## Density and longitudinal speed of sound for a set of crystals of space group Pm

We calculated the density and longitudinal speed of sound of 12 crystals of space group Pm with PET-MAD-S 1.6. The runs were done in UPET 0.3.1. The table shows the results.

```
crystal,density (g/cm³),longitudinal speed of sound (km/s)
TiVW2C2,11.260,6.003
Si2SnN4,4.536,7.584
Sc6AlIn3N10,5.706,8.107
Zr4GeBi7,10.187,3.567
Al5InSbAs5,4.160,5.080
ZrSi3Ge2N8,4.231,7.412
Cd4TeSeS2,5.248,3.630
ZrTiPt2Si4,8.813,5.102
Al4GaInN6,4.578,8.611
B5Sb3As8,5.056,3.249
ZrNb3Si4,6.348,7.100
ZnCd3Te4,5.671,3.212
```

The density is highest for TiVW2C2 (11.260 g/cm³) and lowest for Al5InSbAs5 (4.160 g/cm³). The longitudinal speed of sound varies without a clear pattern as the density changes. Among the crystals, 4 contain nitrogen. On average, their density is 4.763 g/cm³. The remaining crystals average 7.093 g/cm³.